The transverse speed of sound and mean nearest-neighbour distance shown here were obtained from rigid-ion Morse calculations in LAMMPS for 10 crystals of space group C2/m.

```
crystal	transverse speed of sound (km/s)	mean nearest-neighbour distance (Å)
Mg3Zn2O5	4.6	2.10
SrCa4O5	3.9	2.39
Mg6ZnO7	5.0	2.11
Zr3GeO8	4.7	1.98
SiGe2SnO8	4.9	1.87
Si6GeSnO16	5.4	1.80
Li2TiCoO4	3.3	2.00
Er2Si2O7	3.4	1.72
CaZn3O4	3.3	2.09
Zn2GeSnO6	3.6	1.92
```

Sorting the crystals by mean nearest-neighbour distance did not bring them into any recognisable order of transverse speed of sound. Although the mean nearest-neighbour distance of Mg3Zn2O5 (2.10 Å) was very close to that of CaZn3O4 (2.09 Å), the transverse speed of sound was clearly different: 4.6 km/s for Mg3Zn2O5 and 3.3 km/s for CaZn3O4. SrCa4O5 came out with the largest mean nearest-neighbour distance, 2.39 Å, and Er2Si2O7 with the smallest mean nearest-neighbour distance, 1.72 Å.